## Table of transverse speed of sound, density and elastic constant C13 for crystals that contain sulfur

Here the calculated transverse speed of sound, density and elastic constant C13 are shown for 12 crystals that contain sulfur. The values come from PBE+D3(BJ) calculations carried out in CP2K. No calculation is involved in the mean atomic mass, which is obtained from the formula.

| crystal | transverse speed of sound (km/s) | density (g/cm³) | C13 (GPa) | mean atomic mass (u) |
|---|---|---|---|---|
| AgAsS2 (R-3m) | 2.284 | 5.543 | 64.67 | 61.73 |
| Zn3SeS2 (I-4m2) | 2.598 | 4.554 | 59.30 | 56.54 |
| CdHgS2 (P-4m2) | 1.549 | 6.087 | 52.50 | 94.28 |
| Cd3SeS2 (I-4m2) | 1.726 | 5.021 | 50.41 | 80.05 |
| ZnHgS2 (P6_3mc) | 1.833 | 6.049 | 46.12 | 82.52 |
| ZnS (wurtzite) | 2.795 | 4.135 | 44.51 | 48.72 |
| CdS (wurtzite) | 1.824 | 4.685 | 42.99 | 72.23 |
| CdHgTeS (P-4m2) | 1.242 | 6.484 | 42.35 | 118.16 |
| ZnCd2SeS2 (P3m1) | 1.865 | 4.897 | 41.03 | 72.22 |
| Cd4TeSe2S (P3m1) | 1.408 | 5.383 | 34.89 | 95.91 |
| Li3SI (R3) | 2.177 | 2.971 | 20.55 | 35.96 |
| K2BaS2 (P-3m1) | 2.225 | 2.857 | 20.32 | 55.93 |

In this table, a higher mean atomic mass mostly goes along with a lower transverse speed of sound. One exception is Zn3SeS2 compared with Li3SI: its mean atomic mass is higher, 56.54 u against 35.96 u, but its transverse speed of sound of 2.598 km/s is higher than the 2.177 km/s of Li3SI. Taken together, the 6 crystals in the table that contain cadmium have a mean transverse speed of sound of 1.602 km/s. For the other crystals, the mean is 2.319 km/s. Calculations of this kind do not show whether all of these crystals can be made, and some of them exist only on paper.